### Table of mean nearest-neighbour distance and formation energy for crystals of space group P4/nmm

Entries: 10 crystals of space group P4/nmm. For each, mean nearest-neighbour distance and formation energy as calculated with SevenNet-l3i5 (SevenNet).

| crystal | mean nearest-neighbour distance (Å) | formation energy (eV/atom) |
|---|---|---|
| ZrRuN | 2.04 | 0.0336 |
| Mn2As | 2.45 | -0.2152 |
| BaZn2Ga2 | 2.81 | -0.3638 |
| NiRhAs | 2.40 | -0.4164 |
| HgHF | 2.23 | -0.4235 |
| CaGaN | 2.04 | -0.7456 |
| ZrNiP2 | 2.47 | -0.9671 |
| ZrTiN | 2.15 | -1.1983 |
| LuS2 | 2.75 | -1.6127 |
| BaSrHfTiO6 | 2.18 | -3.2274 |

Of all entries, ZrRuN has the highest formation energy and BaSrHfTiO6 the lowest (0.0336 eV/atom and -3.2274 eV/atom). Formation energy versus mean nearest-neighbour distance: no discernible pattern. Pair ZrTiN/BaSrHfTiO6. Mean nearest-neighbour distance: 2.15 Å/2.18 Å, nearly equal. Formation energy: -1.1983 eV/atom/-3.2274 eV/atom, clearly apart.